The table lists 11 crystals of two elements. For each, it gives the volume per atom, density and Fermi velocity. The values were calculated with PBEsol in GPAW.

\begin{tabular}{lrrrr}
\hline
crystal & structure & volume per atom (Å³) & density (g/cm³) & mean Fermi velocity (×10⁵ m/s) \\
\hline
TaW & Cmme & 16.574 & 18.3 & 5.921 \\
CdAu3 & Fm-3m & 17.759 & 16.4 & 13.958 \\
CoRh & Cmcm & 12.300 & 10.9 & 2.084 \\
In3Au & I4/mmm & 22.256 & 10.1 & 12.593 \\
MnCo2 & CdI2 type & 10.090 & 9.5 & 2.878 \\
Cu3Mo & P-6m2 & 12.624 & 9.4 & 5.200 \\
SnSb & WC type & 26.207 & 7.6 & 12.001 \\
AlAg & NiAs type & 16.284 & 6.9 & 8.891 \\
Al2Co & CdI2 type & 13.378 & 4.7 & 4.646 \\
TiAl & WC type & 16.230 & 3.8 & 3.008 \\
TiS2 & fluorite & 17.230 & 3.6 & 2.565 \\
\hline
\end{tabular}

- The largest volume per atom belonged to SnSb. It came to 26.207 Å³. The smallest belonged to MnCo2, at 10.090 Å³.
- Volume per atom and Fermi velocity tended to rise together. A larger volume per atom usually came with a higher Fermi velocity.
- TiS2 went against this. Its volume per atom was larger than that of Cu3Mo (17.230 Å³ against 12.624 Å³). Yet its Fermi velocity was lower: 2.565 ×10⁵ m/s against 5.200 ×10⁵ m/s.
- The 3 crystals that contain cobalt had a mean volume per atom of 11.923 Å³. The others averaged 18.146 Å³.
- A similar volume per atom did not mean a similar Fermi velocity. AlAg and TiAl had volume per atom values of 16.284 Å³ and 16.230 Å³, but Fermi velocity values of 8.891 ×10⁵ m/s and 3.008 ×10⁵ m/s.